The table lists the formation energies of 16 crystals that contain tungsten, calculated with vdW-DF-cx in VASP. The column for the mean atomic mass is derived from the chemical formula of each crystal.

```
crystal     structure  mean atomic mass (u)  formation energy (eV/atom)
NbAl10W          P312                  45.5                      -0.185
AlWO4            Cmmm                  45.8                      -2.615
TaAl6W         P4/mmm                  65.8                      -0.042
NbWS4           P-6m2                  67.5                      -1.064
NbV3W2C3           R3                  72.2                      -0.390
WMoN2            P3m1                  77.0                      -0.270
WS2               R3m                  82.7                      -0.976
AlWSe4           Cmmm                  87.8                      -0.293
TaCo6W         P4/mmm                  89.8                      -0.200
Ta3WC4           Pmmm                  96.8                      -0.475
TaWN2            P3m1                  98.2                      -0.499
WN        zinc blende                  98.9                       0.100
WN          NiAs type                  98.9                      -0.066
WN           wurtzite                  98.9                      -0.217
TaWSe4          P-6m2                 113.4                      -0.674
Pt2W             Immm                 191.3                      -0.364
```

Among the listed crystals, the formation energy of WN (zinc blende) is highest and that of AlWO4 is lowest, with 0.100 eV/atom and -2.615 eV/atom respectively. When the crystals are ordered by mean atomic mass, the values of the formation energy show no clear trend. The mean atomic mass of NbAl10W is 45.5 u and that of AlWO4 is 45.8 u, so the two are close in this respect. Their formation energy, however, is -0.185 eV/atom and -2.615 eV/atom respectively.